The table lists the density and effective electron mass of 12 crystals that contain yttrium, calculated with TPSS in VASP 6.6.1.

| crystal | structure | density (g/cm³) | electron mass (mₑ) |
|---|---|---|---|
| YInN2 | R-3m | 7.009 | 0.17 |
| Y2GaN3 | Cm | 5.205 | 0.24 |
| Y5InN6 | P2/m | 6.175 | 0.24 |
| YSc2GaN4 | R-3m | 5.360 | 0.31 |
| KYMgN2 | P-4m2 | 2.718 | 0.32 |
| YGaN2 | R-3m | 6.404 | 0.41 |
| YAlO3 | cubic perovskite | 5.401 | 0.45 |
| YScInN3 | P3m1 | 6.194 | 0.46 |
| Y2SiGeO7 | Cm | 4.296 | 0.48 |
| YAlO3 | I4/mcm | 5.371 | 0.61 |
| Y4Hf3SnO14 | R-3m | 7.141 | 0.63 |
| Y4Ti3SnO14 | R-3m | 5.238 | 1.64 |

In this set, the density is highest for Y4Hf3SnO14 (7.141 g/cm³) and lowest for KYMgN2 (2.718 g/cm³). No clear link between effective electron mass and density appears in these data. For the 3 crystals that contain indium, the mean density is 6.459 g/cm³, compared with 5.237 g/cm³ for all other entries.